We ran rVV10 calculations in the unnamed plane-wave code for 11 sheets that contain tellurium. The table shows the resulting energy above the bulk, layer spacing and mean nearest-neighbour distance.

```
crystal            form  energy above the bulk (J/m²)  layer spacing (Å)  mean nearest-neighbour distance (Å)
ScBiSb2Te6     3 layers                           0.5            10.3672                                 3.00
GeSnSb4Te4Se4  2 layers                           0.5            13.7175                                 2.89
Bi3SbTe6       2 layers                           0.4            10.4112                                 3.12
SiPbTeC        2 layers                           0.3             8.3326                                 2.16
SiBiTe3        3 layers                           0.4             7.1740                                 2.65
Ge2Sb4Te7Se    2 layers                           0.5            14.0474                                 3.00
Sc4Te5Se       2 layers                           0.4            10.1452                                 2.82
SiTe2          2 layers                           0.4             6.8104                                 2.56
Mo2Te3S        2 layers                           0.5             7.0631                                 2.60
Bi2Te3         2 layers                           0.4            10.6773                                 3.15
Zr3TiTe8       3 layers                           0.4             6.9565                                 2.88
```

Bi2Te3 has the largest mean nearest-neighbour distance here (3.15 Å). SiPbTeC has the smallest (2.16 Å). On the whole, the layer spacing is larger in crystals whose mean nearest-neighbour distance is larger.

Zr3TiTe8 breaks the pattern when set beside SiPbTeC. Its mean nearest-neighbour distance is larger (2.88 Å against 2.16 Å). Its layer spacing, however, is smaller (6.9565 Å against 8.3326 Å). Another exception is Bi3SbTe6 compared with GeSnSb4Te4Se4. The larger mean nearest-neighbour distance belongs to Bi3SbTe6, with 3.12 Å versus 2.89 Å for GeSnSb4Te4Se4. The layer spacing of Bi3SbTe6 is still smaller, at 10.4112 Å versus 13.7175 Å for GeSnSb4Te4Se4. GeSnSb4Te4Se4 has a mean nearest-neighbour distance of 2.89 Å and Zr3TiTe8 one of 2.88 Å. Their layer spacing values, 13.7175 Å and 6.9565 Å, lie well apart.